A table of densities of states near the Fermi level for crystals that contain strontium

This table gives calculated values of densities of states near the Fermi level for 18 crystals that contain strontium. The calculations were done with LAK in VASP. A separate method, PBE, was used to relax the crystal structures before these calculations were run. The mean atomic mass in the table is not a result of the calculations. It follows directly from the chemical formula.

```
crystal                    mean atomic mass (u)  DOS within 0.2 eV of the Fermi level (states/eV per atom)
Sr2LaTaP4 (C2/m)                           77.4                                                       0.09
SrCaTiRuO6 (P4mm)                          37.3                                                       0.11
SrTiRuPbO6 (P4mm)                          54.0                                                       0.11
Sr2HfTaO6 (C2/m)                           63.1                                                       0.23
Sr2GaCdBi4 (I-4m2)                        149.2                                                       0.25
BaSrRu2O6 (P4/mmm)                         52.3                                                       0.25
Sr2TiMoS6 (I4/m)                           51.1                                                       0.26
SrCaNb2O6 (P4/mmm)                         41.0                                                       0.26
SrSi2 (I4_1/amd)                           47.9                                                       0.27
SrCaCu2Se4 (P4/mmm)                        71.3                                                       0.27
Sr2HfRuO6 (C2/m)                           55.1                                                       0.28
BaSrIrO4 (I4mm)                            68.7                                                       0.30
Sr2RhO4 (I4/mmm)                           48.9                                                       0.33
SrMgTa2N4 (I-4m2)                          66.2                                                       0.34
SrMoO3 (cubic perovskite)                  46.3                                                       0.38
SrAl2 (cubic Laves)                        47.2                                                       0.44
SrZn2 (cubic Laves)                        72.8                                                       0.62
Sr2MgIrO6 (Fm-3m)                          48.8                                                       0.71
```

Knowing the mean atomic mass of a crystal in this table tells us little about its density of states near the Fermi level.